**Data set: crystals that contain zinc and their electronic permittivity and mean nearest-neighbour distance**

This exercise uses calculated data for 18 crystals that contain zinc. The table gives electronic permittivity and mean nearest-neighbour distance, obtained with PBE in VASP 6.6.1.

\begin{tabular}{lrr}
\hline
crystal & electronic relative permittivity & mean nearest-neighbour distance (Å) \\
\hline
MgZnTe2 (P-4m2) & 7.07 & 2.724 \\
Y3ZnTlP4 (P-43m) & 8.43 & 2.640 \\
MgZnBr4 (Cmmm) & 4.07 & 2.600 \\
Mg2ZnS3 (P-3m1) & 6.47 & 2.584 \\
MgZnCdS3 (P3m1) & 5.28 & 2.429 \\
CdZnS2 (Pmn2\_1) & 6.02 & 2.408 \\
MgZnS2 (P-4m2) & 4.89 & 2.395 \\
Zn3BeS4 (P-43m) & 5.75 & 2.225 \\
MgZnO2 (Pmmn) & 4.22 & 2.132 \\
Mg7ZnO8 (P2/m) & 3.38 & 2.120 \\
MgSc4ZnO8 (F-43m) & 4.23 & 2.069 \\
ZnF2 (P4\_2/mnm) & 2.53 & 2.067 \\
ZnF2 (rutile) & 2.53 & 2.067 \\
MgZnO2 (P-4m2) & 3.77 & 1.991 \\
ZnPtF6 (R-3) & 3.24 & 1.982 \\
Zn2GeSnO6 (R3) & 4.71 & 1.968 \\
ZnCdGe2O6 (R3) & 4.66 & 1.951 \\
MgZnSiSnO6 (R3) & 3.94 & 1.894 \\
\hline
\end{tabular}

Compare MgZnBr4 and Mg2ZnS3. Their mean nearest-neighbour distances are nearly equal, 2.600 Å and 2.584 Å. Their electronic permittivities differ clearly, 4.07 against 6.47. Compare any two crystals in the table. In most cases, the one with the larger mean nearest-neighbour distance also has the higher electronic permittivity.

An exception to the trend: Mg7ZnO8 has a larger mean nearest-neighbour distance than Zn2GeSnO6 (2.120 Å against 1.968 Å), but a lower electronic permittivity (3.38 against 4.71). Of the crystals in the table, 3 contain fluorine. Their average electronic permittivity is 2.77. For the remaining crystals the average is 5.13.

We should keep one limit in mind. The calculations say nothing about whether each crystal can be made. Some are purely theoretical.